Crystals of three elements and their Fermi velocity and density of states near the Fermi level

For 7 crystals of three elements we calculated the Fermi velocity and density of states near the Fermi level with PBEsol in FLEUR, and the table collects those values. The mean atomic mass isn't something we calculated. It follows directly from the formula.

\begin{tabular}{lrrrr}
\hline
crystal & structure & mean Fermi velocity (×10⁵ m/s) & DOS within 0.2 eV of the Fermi level (states/eV per atom) & mean atomic mass (u) \\
\hline
CaLiSn2 & F-43m & 5.630 & 0.461 & 71 \\
Li2CdIr & F-43m & 5.458 & 0.339 & 80 \\
ZrWN2 & P-6m2 & 2.879 & 0.226 & 76 \\
SrAlGe & P-6m2 & 5.999 & 0.408 & 62 \\
In2BiP & R3m & 3.853 & 0.161 & 117 \\
InBiS2 & P-6m2 & 4.068 & 0.221 & 97 \\
ZrTaC2 & P-6m2 & 4.381 & 0.513 & 74 \\
\hline
\end{tabular}

For Fermi velocity, the two ends are SrAlGe at 5.999 ×10⁵ m/s and ZrWN2 at 2.879 ×10⁵ m/s. Now compare Fermi velocity with mean atomic mass: crystals with a higher Fermi velocity mostly have a lower mean atomic mass. If you compare InBiS2 with ZrWN2, it goes against the trend. InBiS2 has the higher Fermi velocity (4.068 ×10⁵ m/s against 2.879 ×10⁵ m/s), and still its mean atomic mass (97 u) is higher than that of ZrWN2 (76 u).